## Computed ionisation energy, electron affinity and band gap for films that contain magnesium

The ionisation energy, electron affinity and band gap reported here for 7 films that contain magnesium are calculated values. I obtained them with PBE+D3, as implemented in VASP, and list them in the table. For the geometries, I used structures relaxed beforehand with a different method, PBE.

| crystal | crystal structure | film | ionisation energy (eV) | electron affinity (eV) | band gap (eV) |
|---|---|---|---|---|---|
| Mg2SnO4(100) | Pbam | 5.2 Å | 6.60 | 4.602 | 2.0 |
| MgCdSe2(11-20) | P3m1 | 4.3 Å | 6.18 | 3.585 | 2.6 |
| Mg2ZnCdO4(010) | Amm2 | 16.0 Å | 5.60 | 4.630 | 1.0 |
| MgZnO2(11-20) | R3m | 9.8 Å | 5.53 | 3.682 | 1.8 |
| MgCdTe2(11-20) | R3m | 7.0 Å | 5.49 | 3.645 | 1.8 |
| MgSiO3(0001) | R-3 | 9.2 Å | 5.10 | 1.103 | 4.0 |
| CaMgS2(10-10) | R-3m | 4.5 Å | 5.07 | 2.814 | 2.3 |

At 6.60 eV, the ionisation energy of Mg2SnO4(100) is the highest in the table. The lowest ionisation energy, 5.07 eV, belongs to CaMgS2(10-10). As a rule, though not without exception, a crystal with a higher ionisation energy also has a larger electron affinity here. This does not hold for MgCdSe2(11-20) and MgZnO2(11-20). Although MgCdSe2(11-20) has the higher ionisation energy (6.18 eV against 5.53 eV), its electron affinity (3.585 eV) is smaller than that of MgZnO2(11-20) (3.682 eV). I find a clear difference in electron affinity between MgSiO3(0001) and CaMgS2(10-10), 1.103 eV against 2.814 eV, even though their ionisation energies are close at 5.10 eV and 5.07 eV.